## Densities of states near the Fermi level calculated for crystals of space group R-3m

The following table gives densities of states near the Fermi level for 7 crystals of space group R-3m. The values were obtained with PBEsol, as implemented in Quantum ESPRESSO. Only the chemical formula is needed for the mean atomic mass, so it is not a result of the calculations.

| crystal | DOS within 0.2 eV of the Fermi level (states/eV per atom) | mean atomic mass (u) |
|---|---|---|
| AlAu | 0.347 | 112.0 |
| Zn4CdNiAu2 | 0.312 | 103.3 |
| Zr2Hf3C5 | 0.148 | 77.8 |
| Cd4SnSe3S2 | 0.127 | 86.9 |
| TiMo4 | 0.900 | 86.3 |
| HfV3N4 | 0.698 | 48.4 |
| CdPb | 0.433 | 159.8 |

Within this set, knowing the mean atomic mass of a crystal says little about its density of states near the Fermi level.